# Crystals of space group P3m1: band gaps

Here are band gaps for 7 crystals of space group P3m1. None of these are measured. They were calculated with PBE in VASP 6.6.1. Note on the mass column: it is taken from the formula, not from the calculations.

\begin{tabular}{lrr}
\hline
crystal & band gap (eV) & mean atomic mass (u) \\
\hline
ZnCdSeS & 0.6 & 72.2 \\
TiPdSe2 & 0.1 & 78.1 \\
ScB2P3 & 0.0 & 26.6 \\
ZnBe2Se3 & 2.4 & 53.4 \\
Al15GaN16 & 3.4 & 21.8 \\
Mg3Zn2O3 & 0.1 & 31.5 \\
AlGa5N6 & 2.0 & 38.3 \\
\hline
\end{tabular}

There is no clear link between mean atomic mass and band gap in these data. Al15GaN16 has the largest band gap, at 3.4 eV. ScB2P3 has the smallest, at 0.0 eV.